Listed here are 10 crystals of space group C2/m together with their volume per atom and maximum atomic spin moment. The calculations used PBEsol as implemented in VASP. The column of mean atomic mass is taken from the formulas alone.

| crystal | volume per atom (Å³) | mean atomic mass (u) | max. spin moment of an atom (μB) |
|---|---|---|---|
| Li3TiAl2O6 | 8.5 | 18.2 | 0.84 |
| FeNiB8 | 7.4 | 20.1 | 0.43 |
| Li3NbCu4O8 | 9.6 | 31.0 | 0.53 |
| Li3TaCo2O6 | 9.3 | 34.6 | 2.50 |
| La2MnAlO6 | 11.3 | 45.6 | 3.51 |
| Mn2Fe5Co | 10.8 | 56.0 | 2.24 |
| Co3Ni2 | 10.4 | 58.8 | 1.64 |
| CrCoPt2O4 | 10.5 | 70.6 | 2.66 |
| Fe9CoPt2 | 12.0 | 79.3 | 2.70 |
| MnIr | 13.0 | 123.6 | 2.58 |

At the top of the range in maximum atomic spin moment stands La2MnAlO6 with 3.51 μB. At the bottom stands FeNiB8 with 0.43 μB. Crystals with a larger maximum atomic spin moment mostly have a larger volume per atom as well. Li3TaCo2O6 and Co3Ni2 go against this: Li3TaCo2O6 has the larger maximum atomic spin moment of the two (2.50 μB against 1.64 μB), yet its volume per atom is smaller, 9.3 Å³ against 10.4 Å³. For the 3 entries that contain manganese, the mean maximum atomic spin moment comes to 2.78 μB, while the rest come to 1.61 μB.